Computed net spin moments per atom of selected crystals that contain oxygen

For 8 crystals that contain oxygen, the net spin moments per atom were calculated with VASP at the PBEsol+SOC level and are given in the table. The geometries were taken from earlier relaxations with r2SCAN. The mean atomic mass depends only on the formula and is therefore not a calculated result.

| crystal | structure | net moment per atom (μB) | mean atomic mass (u) |
|---|---|---|---|
| Fe2O3 | R-3c | 1.440 | 32 |
| Sr2MnO3 | Immm | 0.571 | 46 |
| Cu6SiO8 | F-43m | 0.338 | 36 |
| NiMoO3 | R-3 | 0.208 | 41 |
| ZnCuGe2O6 | R3 | 0.100 | 37 |
| Ti3WO8 | Immm | 0.087 | 38 |
| Ir3WO8 | Immm | 0.000 | 74 |
| CrWAsO | P4/nmm | 0.000 | 82 |

- Crystals with a higher mean atomic mass mostly have a smaller net spin moment per atom.
- The trend is broken by Sr2MnO3 and ZnCuGe2O6. With 46 u, Sr2MnO3 has a higher mean atomic mass than ZnCuGe2O6 with 37 u, but the net spin moment per atom of Sr2MnO3 (0.571 μB) is larger than that of ZnCuGe2O6 (0.100 μB).
- Of the crystals in the table, 3 contain tungsten. Their mean net spin moment per atom is 0.029 μB, while that of the others is 0.531 μB.